Calculated maximum atomic spin moment and gap between filled and empty levels of point defects in crystals that contain oxygen

The table below lists the maximum atomic spin moment and gap between filled and empty levels of 7 point defects in crystals that contain oxygen, calculated with PBEsol+U in VASP. Relaxation of the crystal structures had been carried out with PBEsol beforehand.

```
crystal  crystal structure                               defect  max. spin moment of an atom (μB)  gap between filled and empty levels (eV)
Mn2O3                 Ia-3    Cu interstitial, cell of 41 atoms                               4.0                                       0.0
V2CoO6                C2/m           Mo-doped, cell of 27 atoms                               2.6                                       0.3
ZrSiO4              I4_1/a            V-doped, cell of 24 atoms                               1.1                                       1.8
In2O3                 R-3c                               25% Ce                               1.0                                       0.0
Zn3CdO4               Amm2                             8.33% Cu                               0.8                                       0.8
HfO2                P2_1/c                               25% Cu                               0.3                                       0.0
MgNiO3                 R-3  Mg-on-Ni antisite, cell of 40 atoms                               0.3                                       0.0
```

Across these crystals, gap between filled and empty levels shows no clear dependence on maximum atomic spin moment.